Data brief: surface energy and work function of films with (111) faces

The table lists surface energy and work function for 14 films with (111) faces. All values were calculated with PBE in Quantum ESPRESSO.

```
crystal,crystal structure,film,surface energy (J/m²),work function (eV)
W(111),bcc,15.6 Å,3.540,4.198
Mo(111),bcc,6.4 Å,3.150,3.946
Ru(111),fcc,17.6 Å,2.336,4.963
MnNi3(111),Cu3Au type,4.1 Å,1.981,4.712
Fe3Pd(111),Cu3Au type,4.3 Å,1.824,4.656
MnPt3(111),Cu3Au type,11.3 Å,1.654,5.176
ZnPt3(111),Cu3Au type,6.8 Å,1.426,5.196
FeSi2(111),fluorite,9.3 Å,1.343,4.854
AuPt3(111),Cu3Au type,4.6 Å,1.306,5.602
Al(111),fcc,14.0 Å,0.821,4.011
Au(111),fcc,9.6 Å,0.748,5.181
LaIn3(111),Cu3Au type,8.3 Å,0.714,3.559
YIn3(111),Cu3Au type,10.7 Å,0.669,3.938
In(111),bcc,5.5 Å,0.321,4.074
```

The largest work function belongs to AuPt3(111), at 5.602 eV. The smallest belongs to LaIn3(111), at 3.559 eV. There is no clear pattern between the surface energy and the work function in this data.